Results for crystals of space group P4/nmm: formation energy, mean nearest-neighbour distance and band gap

For 10 crystals of space group P4/nmm, the formation energy, mean nearest-neighbour distance and band gap were calculated with AM05. The calculations were performed with SIESTA, and the results are collected in the table. The column for the mean atomic mass contains no calculated results, since this quantity is determined by the formula.

```
crystal  mean atomic mass (u)  formation energy (eV/atom)  mean nearest-neighbour distance (Å)  band gap (eV)
TiCu                     55.7                       −0.14                                 2.56            0.0
ZrAg                     99.5                       −0.15                                 2.88            0.0
MgSnO2                   43.8                       −1.69                                 2.15            1.8
LaCuSO                   62.6                       −2.15                                 2.37            1.7
KLaTiO4                  41.4                       −3.08                                 2.12            2.4
SrSnN2                   58.6                       −0.44                                 2.18            0.4
SrTiN2                   40.9                       −1.66                                 2.07            0.7
TiAg                     77.9                       −0.08                                 2.75            0.0
AgMo                    101.9                        0.42                                 2.67            0.0
SrZnNF                   46.5                       −1.73                                 2.28            1.4
```

In general, a larger band gap is accompanied by a lower formation energy. This trend is not followed by MgSnO2 and LaCuSO. For MgSnO2, the band gap is 1.8 eV and the formation energy is −1.69 eV/atom, while for LaCuSO they are 1.7 eV and −2.15 eV/atom. Thus the band gap of MgSnO2 is larger, but its formation energy is higher. The 3 crystals that contain oxygen have a mean band gap of 2.0 eV, whereas the mean for the remaining crystals is 0.4 eV.